Using VASP with r2SCAN, minimum direct gaps were calculated for 16 crystals that contain lead. The table gives the results. All calculations start from structures relaxed with PBE. Mean atomic mass follows from the chemical formula alone and is given for comparison.

```
crystal        structure  mean atomic mass (u)  minimum direct gap (eV)
PbTe           rock salt                 167.4                      1.1
ZrHfPb2O6           Amm2                  78.0                      3.3
HfAl2PbO6           Imm2                  53.6                      3.8
SrZrTiPbO6            Pm                  53.0                      3.3
Co2PbAs2H2O10       C2/m                  37.5                      1.2
ScTaPd2Pb2           R3m                 142.2                      1.1
CdPb4Te2Se3           Cm                 143.3                      1.0
SrHf2PbO6           I4mm                  74.8                      4.1
Nb2Pb2O7           Fd-3m                  64.7                      1.3
La2GePbO6           I4/m                  65.4                      2.4
SiGePb2O8             Pm                  53.6                      0.3
HfTiPb2S6           Pmm2                  83.3                      1.4
Sc2HfPbO6         Pmn2_1                  57.2                      3.6
HfTi2Pb3O9          Cmmm                  69.3                      2.5
Sr2Hf3PbO9        P4/mmm                  70.8                      3.6
SiPb2O4           I4/mmm                  72.4                      2.6
```

Of all entries, SrHf2PbO6 has the largest minimum direct gap (4.1 eV) and SiGePb2O8 the smallest (0.3 eV). The minimum direct gap and the mean atomic mass do not follow each other in any clear way here. Averaged over the 3 crystals that contain strontium, the minimum direct gap is 3.7 eV, against 2.0 eV for the rest.